Debye temperature, mean nearest-neighbour distance and elastic constant C13, computed for crystals of space group R3c that contain sulfur

Listed here are 7 crystals of space group R3c that contain sulfur with their Debye temperature, mean nearest-neighbour distance and elastic constant C13. The values come from calculations with PET-OMAD-S, run in UPET.

```
crystal,elastic Debye temperature (K),mean nearest-neighbour distance (Å),C13 (GPa)
AlGaS3,431.67,2.37,56.9
LiSbS3,316.56,2.49,38.9
GaInS3,290.49,2.41,46.9
Na3SbS3,269.32,2.62,15.6
In3SbS3,221.01,2.63,33.3
K3SbS3,208.93,2.73,10.1
InBiS3,198.88,2.60,43.4
```

In most cases, a crystal whose mean nearest-neighbour distance is larger has a lower Debye temperature. Compared with InBiS3, In3SbS3 has a larger mean nearest-neighbour distance, 2.63 Å against 2.60 Å. Even so, its Debye temperature of 221.01 K is higher than that of InBiS3, 198.88 K. In this set the Debye temperature is highest for AlGaS3 (431.67 K) and lowest for InBiS3 (198.88 K).